Crystals that contain lanthanum: maximum atomic spin moment, density and volume per atom

This table gives the maximum atomic spin moment, density and volume per atom of 10 crystals that contain lanthanum. The values come from PBEsol calculations run in VASP 6.6.1. The mean atomic mass is not a result of the calculations. It follows from the formula.

```
crystal              max. spin moment of an atom (μB)  density (g/cm³)  volume per atom (Å³)  mean atomic mass (u)
NaLaMn2O6 (P4/mmm)                                2.6              5.7                  10.7                    37
CaLaMn2O6 (Fm-3m)                                 3.0              5.9                  10.9                    38
LaMnO3 (R-3)                                      3.9              6.9                  11.6                    48
LaSc2FeO6 (I-42m)                                 3.9              5.3                  12.0                    38
La2Ti3CoO10 (I-4m2)                               2.6              5.5                  12.0                    40
LaScFeBiO6 (R3)                                   3.9              7.1                  12.8                    54
La4FeCuO8 (Cmmm)                                  2.7              6.8                  14.1                    57
LaCoCuSi2 (I-4m2)                                 0.5              6.5                  16.1                    64
LaCoPtSi2 (I-4m2)                                 0.8              8.9                  16.8                    90
LaNdCl6 (P-6)                                     2.9              4.1                  25.1                    62
```

Among these crystals, the volume per atom is largest for LaNdCl6 (25.1 Å³). It is smallest for NaLaMn2O6 (10.7 Å³). The mean atomic mass and the volume per atom tend to rise together. Where the mean atomic mass is higher, the volume per atom is mostly larger too. Against the trend, the volume per atom of LaMnO3 is smaller than that of LaSc2FeO6, at 11.6 Å³ against 12.0 Å³. This holds although the mean atomic mass of LaMnO3 is higher, at 48 u against 38 u. A mean volume per atom of 12.0 Å³ holds for the 7 crystals that contain oxygen. The remaining crystals give a mean of 19.3 Å³.